### Lattice parameter a, elastic constant C11 and elastic constant C12 in crystals of space group P4_2/mnm that contain oxygen

Here are 8 crystals of space group P4_2/mnm that contain oxygen, each with its lattice parameter a, elastic constant C11 and elastic constant C12. None of these numbers is measured. They come from PET-MAD-S 1.6 calculations that I ran in UPET.

| crystal | a (Å) | C11 (GPa) | C12 (GPa) |
|---|---|---|---|
| HfO2 | 4.8240 | 283 | 192.53 |
| ZrO2 | 4.8681 | 240 | 191.26 |
| SiO2 | 4.1874 | 426 | 176.09 |
| TiO2 | 4.5977 | 278 | 174.23 |
| GeO2 | 4.4133 | 318 | 164.32 |
| ZnO | 5.5008 | 158 | 107.40 |
| MgO | 5.4989 | 133 | 93.07 |
| CdO | 6.1007 | 95 | 87.22 |

- The lattice parameters a range from 4.1874 Å for SiO2 up to 6.1007 Å for CdO.
- The elastic constant C11 and the lattice parameter a largely move against each other: the higher the one, the smaller the other, as a rule.
- The tendency does not hold for HfO2 compared with TiO2. Although the elastic constant C11 of HfO2 is higher (283 GPa against 278 GPa), its lattice parameter a, 4.8240 Å, is larger than the 4.5977 Å of TiO2.
- Consider TiO2 4.5977 Å, ZrO2 4.8681 Å, HfO2 4.8240 Å. Each step swaps one element for the next one down its group, yet the lattice parameter a does not move the same way at every step.